# Crystals of space group R3m that contain selenium: effective hole mass and band gap

We start with a table of 12 crystals of space group R3m that contain selenium. Its columns show the effective hole mass and band gap, each calculated with VASP at the r2SCAN level.

<table>
<tr><th>crystal</th><th>hole mass (mₑ)</th><th>band gap (eV)</th></tr>
<tr><td>Cd7Se3S4</td><td>0.376</td><td>1.08</td></tr>
<tr><td>CdSnSe2</td><td>0.704</td><td>0.96</td></tr>
<tr><td>Cd2SnPb2Se5</td><td>0.286</td><td>0.44</td></tr>
<tr><td>ZnHg2PbSe4</td><td>0.297</td><td>0.40</td></tr>
<tr><td>ZnCd4Te4Se</td><td>0.222</td><td>0.87</td></tr>
<tr><td>Zn6CdTe4Se3</td><td>0.338</td><td>0.57</td></tr>
<tr><td>GaCdSbSe</td><td>0.097</td><td>0.56</td></tr>
<tr><td>MnCdSe2</td><td>0.253</td><td>0.75</td></tr>
<tr><td>Tl3AsSe3</td><td>0.446</td><td>1.00</td></tr>
<tr><td>Zn3Cd2SeS4</td><td>0.370</td><td>1.74</td></tr>
<tr><td>Na3SbSeS3</td><td>0.933</td><td>2.13</td></tr>
<tr><td>MgPbTeSe</td><td>0.297</td><td>0.85</td></tr>
</table>

Of the crystals in the table, Na3SbSeS3 has the largest band gap, at 2.13 eV, and ZnHg2PbSe4 has the smallest, at 0.40 eV. As a rule, crystals with a larger band gap also have a larger effective hole mass, though there are exceptions. Compared with ZnHg2PbSe4, ZnCd4Te4Se has the larger band gap (0.87 eV against 0.40 eV), yet its effective hole mass of 0.222 mₑ is smaller than the 0.297 mₑ of ZnHg2PbSe4. The 3 crystals that contain sulfur have a mean band gap of 1.65 eV, while the rest have a mean of 0.71 eV.